# Mean nearest-neighbour distance and density for a set of crystals that contain copper

In the table below are the mean nearest-neighbour distance and density of 10 crystals that contain copper. These values were not taken from elsewhere but calculated by us with MACE-MPA-0 in MACE. Unlike the other columns, the mean atomic mass was not calculated but taken from the formula of each crystal.

```
crystal	structure	mean nearest-neighbour distance (Å)	density (g/cm³)	mean atomic mass (u)
Cu7Rh	P-6m2	2.402	8.3	68
Co4CuPd	P4/mmm	2.404	7.5	68
Cu2As	P4/nmm	2.523	7.7	67
Cu2HgGeS4	Ama2	2.306	5.3	66
CuCl	rock salt	2.573	4.8	49
Al4CuPd	P4/mmm	2.547	4.5	46
Sc2AlCu	P4/mmm	2.870	4.1	45
LiCu	P4/mmm	2.608	4.5	35
Al4Cu	I4/m	2.759	3.7	34
Al7Cu	Cmmm	2.727	3.3	32
```

Of all the entries, Sc2AlCu shows the largest mean nearest-neighbour distance, namely 2.870 Å, and Cu2HgGeS4 the smallest, namely 2.306 Å. In most cases, the crystals whose mean nearest-neighbour distance is larger are those whose density is lower. The comparison between Cu2As and Cu2HgGeS4 runs the other way. Although the mean nearest-neighbour distance of Cu2As is larger, at 2.523 Å against 2.306 Å, its density is higher, at 7.7 g/cm³ against 5.3 g/cm³. The comparison of Sc2AlCu with Al7Cu also runs against the trend, since Sc2AlCu reaches a larger mean nearest-neighbour distance (2.870 Å versus 2.727 Å) but its density (4.1 g/cm³) is higher than that of Al7Cu (3.3 g/cm³).